# Calculated maximum shift of a host atom, outward shift of the neighbours and defect formation energy for aluminium vacancies

For 14 aluminium vacancies I calculated the maximum shift of a host atom, outward shift of the neighbours and defect formation energy with PBEsol, using VASP 6.6.1, and collected the results in the table below.

| crystal | crystal structure | defect | max. shift of a host atom (Å) | mean outward shift of neighbours (Å) | defect formation energy (eV) |
|---|---|---|---|---|---|
| ScAl3In2N6 | P3m1 | Al vacancy (site 1 of 3), cell of 35 atoms | 0.4 | 0.32 | 8.896 |
| SrAl4 | I4/mmm | Al vacancy (5-fold site), cell of 24 atoms | 0.3 | -0.22 | 0.577 |
| Al2CuAgSe4 | I-4 | Al vacancy (site 1 of 2), cell of 31 atoms | 0.3 | -0.18 | 3.468 |
| AlInSbP | Pmm2 | Al vacancy, cell of 31 atoms | 0.6 | -0.31 | 2.655 |
| GaAl3N4 | Pm-3m | Al vacancy, cell of 31 atoms | 0.1 | 0.12 | 7.475 |
| Al5GaN6 | P3m1 | Al vacancy (site 4 of 5), cell of 47 atoms | 0.2 | 0.21 | 9.363 |
| Al7Co | P-6m2 | Al vacancy (site 1 of 4), cell of 31 atoms | 0.2 | -0.13 | 1.946 |
| Ti2NbAl12Mo | Pmmm | Al vacancy (site 3 of 6), cell of 31 atoms | 0.2 | -0.05 | 2.373 |
| Al7Te10 | R32 | Al vacancy (site 1 of 3), cell of 33 atoms | 1.3 | -0.18 | 1.046 |
| ScAlO3 | R32 | Al vacancy, cell of 39 atoms | 0.3 | 0.25 | 11.914 |
| Nb3Al | Pm-3n | Al vacancy, cell of 31 atoms | 0.0 | 0.00 | 4.028 |
| AlBN2 | P3m1 | Al vacancy, −1% biaxial strain in the (0001) plane, cell of 35 atoms | 0.2 | 0.00 | 7.574 |
| Al2GaInN4 | Pm | Al vacancy (site 2 of 2), cell of 31 atoms | 0.3 | 0.28 | 9.063 |
| Al4AsP3 | Cm | Al vacancy (site 2 of 4), cell of 31 atoms | 0.1 | -0.11 | 5.187 |

If you sort by outward shift of the neighbours, the Al vacancy in ScAl3In2N6 comes out on top with 0.32 Å and the Al vacancy in AlInSbP at the bottom with -0.31 Å. As a rough rule, crystals with a larger outward shift of the neighbours here also tend to have a higher defect formation energy, though not in every case. Compare the Al vacancy in Al7Te10 with the Al vacancy in AlInSbP. Although the Al vacancy in Al7Te10 has the larger outward shift of the neighbours, -0.18 Å against -0.31 Å, its defect formation energy of 1.046 eV is lower than that of the Al vacancy in AlInSbP, 2.655 eV. Another exception: the Al vacancy in ScAl3In2N6 has a larger outward shift of the neighbours than the Al vacancy in Al5GaN6 (0.32 Å against 0.21 Å), but its defect formation energy is lower, 8.896 eV compared with 9.363 eV. Splitting the table helps here: 5 crystals contain nitrogen, with a mean outward shift of the neighbours of 0.19 Å, while the others average -0.10 Å.

For clarity: the defects carry no charge, and the energies assume atoms are exchanged with the pure elements.